**Minimum direct gaps for crystals with the rutile structure**

We calculated the minimum direct gaps of 10 crystals with the rutile structure at the HSE06 level with VASP. The values are listed in the table below. Structural relaxation had been carried out with PBEsol before the present calculations. We note that the mean atomic mass follows from the composition and was not computed.

| crystal | mean atomic mass (u) | minimum direct gap (eV) |
|---|---|---|
| MgH2 | 8.8 | 5.780 |
| CO2 | 14.7 | 2.521 |
| SiO2 | 20.0 | 7.610 |
| MgF2 | 20.8 | 9.343 |
| NiF2 | 32.2 | 5.976 |
| CoF2 | 32.3 | 5.042 |
| ZnF2 | 34.5 | 6.072 |
| ZrO2 | 41.1 | 5.321 |
| CdF2 | 50.1 | 4.971 |
| HfO2 | 70.2 | 5.632 |

MgF2 shows the largest minimum direct gap of all entries, 9.343 eV. At the other end of the range lies CO2, with 2.521 eV. The minimum direct gap and the mean atomic mass do not appear to be correlated in any obvious way for these crystals.